## Crystals that contain nickel: calculated mean nearest-neighbour distance, electron–phonon coupling constant and phonon-limited resistivity at 300 K

For 9 crystals that contain nickel, the table gives the mean nearest-neighbour distance, electron–phonon coupling constant and phonon-limited resistivity at 300 K as we calculate them with r2SCAN, using the unnamed plane-wave code.

```
crystal       structure  mean nearest-neighbour distance (Å)  electron–phonon coupling λ  resistivity from phonons at 300 K (μΩ cm)
Al3NiPtRu          P4mm                                2.544                        0.31                                      11.04
In4NiPd          P4/mmm                                2.696                        0.31                                       6.26
MgNiSb     half-Heusler                                2.612                        0.27                                       8.59
CoNiGe2          Pmc2_1                                2.318                        0.26                                      34.62
Al3NiRu2         P4/mmm                                2.542                        0.26                                       9.79
Al2NiCu         Heusler                                2.515                        0.24                                       5.32
AlNiCu             P3m1                                2.464                        0.23                                       7.77
Ni2W               Cmcm                                2.519                        0.19                                      18.08
VNi3             I4/mmm                                2.467                        0.19                                      13.57
```

In most cases, a larger electron–phonon coupling constant goes with a larger mean nearest-neighbour distance. CoNiGe2 and Ni2W go against this tendency. The electron–phonon coupling constant of CoNiGe2 is larger (0.26 against 0.19), yet its mean nearest-neighbour distance is smaller (2.318 Å against 2.519 Å). The mean nearest-neighbour distance is largest for In4NiPd, at 2.696 Å, and smallest for CoNiGe2, at 2.318 Å.